The outward shift of the neighbours and maximum shift of a host atom of point defects in crystals that contain gallium

Below are the outward shift of the neighbours and maximum shift of a host atom of 7 point defects in crystals that contain gallium. None of these numbers comes from experiment. They were all calculated in SevenNet at the SevenNet-l3i5+D3(BJ) level.

\begin{tabular}{lrrrr}
\hline
crystal & crystal structure & defect & mean outward shift of neighbours (Å) & max. shift of a host atom (Å) \\
\hline
Ga6As5P & P3m1 & P-on-As antisite (site 1 of 5), cell of 36 atoms & -0.08 & 0.09 \\
Zn2Al3GaO8 & R-3m & Zn vacancy, cell of 27 atoms & 0.07 & 0.09 \\
GaInS2 & P-6m2 & In-on-Ga antisite, cell of 32 atoms & 0.12 & 0.12 \\
GaN & wurtzite & Ga vacancy, cell of 35 atoms & 0.12 & 0.15 \\
Ga3InAs4 & R3m & Ga-on-In antisite, cell of 32 atoms & -0.12 & 0.16 \\
ScGa3O6 & Cm & O vacancy (next to 3 Ga), cell of 29 atoms & -0.20 & 0.36 \\
Ga3In2Sb5 & R3m & Ga vacancy (site 2 of 3), cell of 29 atoms & -0.38 & 0.84 \\
\hline
\end{tabular}

A rough rule holds in this set. A larger outward shift of the neighbours tends to come with a smaller maximum shift of a host atom. Treat it as a tendency only. Not every pair follows the trend. For the Ga vacancy in GaN the outward shift of the neighbours is 0.12 Å and the maximum shift of a host atom is 0.15 Å. For the P-on-As antisite in Ga6As5P they are −0.08 Å and 0.09 Å. So the Ga vacancy in GaN has the larger outward shift of the neighbours, but its maximum shift of a host atom is larger.